For 13 crystals of space group P3m1, the bulk modulus, Debye temperature and elastic constant C13 were calculated with PET-OMat-S using UPET, and the results are gathered in the following table.

\begin{tabular}{lrrr}
\hline
crystal & bulk modulus (GPa) & elastic Debye temperature (K) & C13 (GPa) \\
\hline
NiIrRu2 & 272 & 426.8 & 163 \\
Nb4V2C3N3 & 269 & 596.7 & 192 \\
ZrHf3Nb2N6 & 253 & 500.6 & 194 \\
ZrAl2W3C2 & 179 & 410.0 & 140 \\
ScAl5N6 & 178 & 791.1 & 102 \\
TiTaMo & 173 & 281.9 & 137 \\
YScInN3 & 162 & 542.9 & 81 \\
Ge2PbC3 & 131 & 481.5 & 54 \\
Al5InP6 & 77 & 466.1 & 38 \\
AlIn2P3 & 66 & 341.6 & 35 \\
Mg3Cd3SeS5 & 52 & 254.8 & 35 \\
Mg3HgSeS3 & 51 & 245.3 & 36 \\
MgZnSe2 & 49 & 249.5 & 31 \\
\hline
\end{tabular}

Of all the crystals listed, ScAl5N6 shows the highest Debye temperature (791.1 K), while the lowest Debye temperature belongs to Mg3HgSeS3 (245.3 K). In most cases, a crystal whose bulk modulus is higher than that of another also has the higher Debye temperature of the two, though some pairs depart from this pattern. An exception can be seen in NiIrRu2 compared with ScAl5N6, since NiIrRu2 has a higher bulk modulus (272 GPa as opposed to 178 GPa) but a lower Debye temperature (426.8 K as opposed to 791.1 K). The 4 crystals that contain nitrogen have a mean Debye temperature of 607.8 K, while the remaining ones have a mean of 350.8 K. Although the bulk modulus of ZrAl2W3C2 (179 GPa) is almost identical to that of ScAl5N6 (178 GPa), the two differ markedly in Debye temperature, with 410.0 K against 791.1 K.